Results for point defects in crystals that contain oxygen: outward shift of the neighbours, defect formation energy and maximum shift of a host atom

The following table gives 10 point defects in crystals that contain oxygen together with their outward shift of the neighbours, defect formation energy and maximum shift of a host atom, as obtained from PBE calculations run in Quantum ESPRESSO.

| crystal | crystal structure | defect | mean outward shift of neighbours (Å) | defect formation energy (eV) | max. shift of a host atom (Å) |
|---|---|---|---|---|---|
| ZrHfO4 | P-4m2 | Zr vacancy, +2.4% biaxial strain in the (001) plane, cell of 23 atoms | 0.146 | 15.5 | 0.213 |
| ScNbO4 | Pmc2_1 | O vacancy (site 4 of 4), cell of 23 atoms | 0.016 | 4.9 | 0.145 |
| Al2GaInO6 | R3 | In-on-Al antisite (site 2 of 2), cell of 40 atoms | 0.166 | 4.2 | 0.229 |
| Sr2Co2O5 | P4/mmm | Sr vacancy, cell of 35 atoms | 0.056 | 6.0 | 0.150 |
| PbTiO3 | P4mm | Pb vacancy, +0.5% biaxial strain in the (001) plane, cell of 29 atoms | 0.103 | 4.4 | 0.237 |
| Ba2YCu3O7 | Pmmm | Ba vacancy, cell of 25 atoms | 0.044 | 7.2 | 0.201 |
| BiFeO3 | R3c | Fe-on-Bi antisite, cell of 30 atoms | -0.234 | 1.0 | 0.430 |
| HfTiO4 | P-42_1m | Hf-on-Ti antisite, cell of 24 atoms | 0.082 | -1.4 | 0.120 |
| Zr3GeO8 | I-42m | Zr vacancy (4-fold site), cell of 23 atoms | 0.063 | 16.0 | 0.282 |
| La2CrAlO6 | R-3 | Al vacancy, cell of 39 atoms | 0.173 | 6.5 | 0.189 |

There is no obvious tendency connecting outward shift of the neighbours and defect formation energy in this table, so one cannot be used to guess the other. The outward shift of the neighbours ranges from -0.234 Å for the Fe-on-Bi antisite in BiFeO3 up to 0.173 Å for the Al vacancy in La2CrAlO6.

The defects are taken as neutral. Their energies are given for atoms exchanged with the pure elements.